# Change in volume per atom, density of states near the Fermi level, distance to the site's neighbours and substitution energy across niobium-doped crystals

Below are PBEsol values of change in volume per atom, density of states near the Fermi level, distance to the site's neighbours and substitution energy for 9 niobium-doped crystals, obtained with VASP 6.6.1.

| crystal | crystal structure | defect | change in volume (%) | DOS within 0.4 eV of the Fermi level (states/eV per atom) | mean distance to neighbours (Å) | substitution energy (eV) |
|---|---|---|---|---|---|---|
| RuO2 | P4_2/mnm | Nb-doped, cell of 24 atoms | 2.1 | 0.64 | 1.985 | −4.66 |
| TaSiC2 | P3m1 | Nb-doped, cell of 36 atoms | 0.0 | 0.41 | 2.080 | 0.11 |
| HfTiN | Cmmm | Nb-doped, cell of 24 atoms | −0.8 | 0.47 | 2.169 | 0.53 |
| ZrN | NiAs type | Nb-doped, cell of 36 atoms | −0.7 | 0.27 | 2.234 | 1.25 |
| CoSbS | Pmn2_1 | Nb-doped, cell of 24 atoms | −0.6 | 0.23 | 2.383 | 0.67 |
| WSi2 | I4/mmm | Nb-doped, cell of 27 atoms | 0.8 | 0.17 | 2.626 | −0.46 |
| Ta | bcc | Nb-doped, cell of 32 atoms | 0.0 | 1.31 | 2.833 | −0.02 |
| TaAl3 | Cmmm | Nb-doped, cell of 36 atoms | 0.0 | 0.49 | 2.841 | −0.26 |
| ScHf5 | P-62m | Nb-doped, cell of 36 atoms | −0.6 | 0.87 | 3.103 | 0.67 |

Nb-doped ZrN has the highest substitution energy (1.25 eV), Nb-doped RuO2 the lowest (−4.66 eV). Crystals with a larger change in volume per atom mostly have a lower substitution energy. Compared with Nb-doped HfTiN, Nb-doped CoSbS has a larger change in volume per atom, −0.6 % against −0.8 %, but a higher substitution energy, 0.67 eV against 0.53 eV. All defects are neutral. Their energies are for atom exchange with the pure elements.